### Crystals that contain sulfur: density and volume per atom

This table covers density and volume per atom for 7 crystals that contain sulfur. The numbers come from calculations. They were run in UPET 0.3.1 with PET-OMat-S. The atomic mass column needs no calculation. The formula fixes it.

```
crystal              density (g/cm³)  volume per atom (Å³)  mean atomic mass (u)
ZnCd4Se2S3 (Imm2)              4.872                26.213                    77
FeS (P4/nmm)                   4.957                14.722                    44
PbSnS3 (Pnma)                  5.564                25.192                    84
LiCuS (P4/nmm)                 3.928                14.452                    34
Mg2CdS3 (Cmc2_1)               2.958                24.064                    43
TiZnCu2Se2S2 (Fmm2)            4.617                20.787                    58
Mg3Zn2Cd3S8 (C2/m)             4.417                18.736                    50
```

There is a trend here. Where the mean atomic mass is higher, the volume per atom is mostly larger as well. An exception is Mg3Zn2Cd3S8 compared with Mg2CdS3. Its mean atomic mass is higher: 50 u versus 43 u. Its volume per atom is smaller: 18.736 Å³ versus 24.064 Å³.